## Calculated elastic constants C44 across crystals that contain magnesium

We compute the elastic constants C44 of 12 crystals that contain magnesium with AM05, using SIESTA, and collect the results in the table. The column for mean atomic mass follows directly from each formula and involves no calculation of the crystal.

| crystal | structure | mean atomic mass (u) | C44 (GPa) |
|---|---|---|---|
| Mg2Pb | antifluorite | 85.3 | 27.2 |
| SrMg | CsCl type | 56.0 | 20.6 |
| Mg2GaAgTe4 | I-42m | 92.1 | 17.7 |
| MgGeN2 | R3m | 31.2 | 48.7 |
| MgSn2As2 | R-3m | 82.3 | 35.4 |
| MgAg | CsCl type | 66.1 | 60.7 |
| MgCd2Se3 | P6_3mc | 81.0 | 13.5 |
| Mg2SeS | P-4m2 | 39.9 | 27.1 |
| KMgScN2 | P-4m2 | 27.3 | 4.0 |
| RbMg4As2P | P4/mmm | 45.4 | 5.1 |
| Mg3ZnSe4 | P-43m | 56.8 | 25.7 |
| MgZr2As3Cl | P4/mmm | 66.7 | 26.6 |

The table places MgAg at the top in elastic constant C44, with 60.7 GPa, and KMgScN2 at the bottom, with 4.0 GPa. The elastic constant C44 does not follow the mean atomic mass in any clear way here.